Using VASP 6.6.1 with PBE, the band gap and formation energy were computed for 9 crystals of space group P1. The table below summarises the results. Unlike the other columns, the mean atomic mass was taken from the formula rather than calculated.

| crystal | band gap (eV) | mean atomic mass (u) | formation energy (eV/atom) |
|---|---|---|---|
| Li2Al2SiGe3O12 | 3.608 | 25 | -2.2576 |
| Si16GeC3 | 0.000 | 28 | 0.1402 |
| Al3Ga2CuO8 | 0.359 | 29 | -2.2109 |
| Li2Ga2SiGe3O12 | 3.071 | 30 | -1.9504 |
| Al4Ga4SiGe3O20 | 3.069 | 30 | -2.2440 |
| Li2In2SiGe3O12 | 2.667 | 34 | -1.9078 |
| Al2GaIn3P6 | 1.292 | 54 | -0.3850 |
| Al7Sb3As3P | 1.287 | 58 | -0.3442 |
| Nb4AsP3 | 0.000 | 67 | -0.9408 |

On the whole, where the formation energy was higher, the band gap was smaller. Compared with Al3Ga2CuO8, Li2In2SiGe3O12 had a higher formation energy, -1.9078 eV/atom against -2.2109 eV/atom, and yet a larger band gap, 2.667 eV against 0.359 eV, contrary to the tendency. A mean band gap of 3.115 eV was found for the 3 crystals that contain lithium, against 1.001 eV for the rest.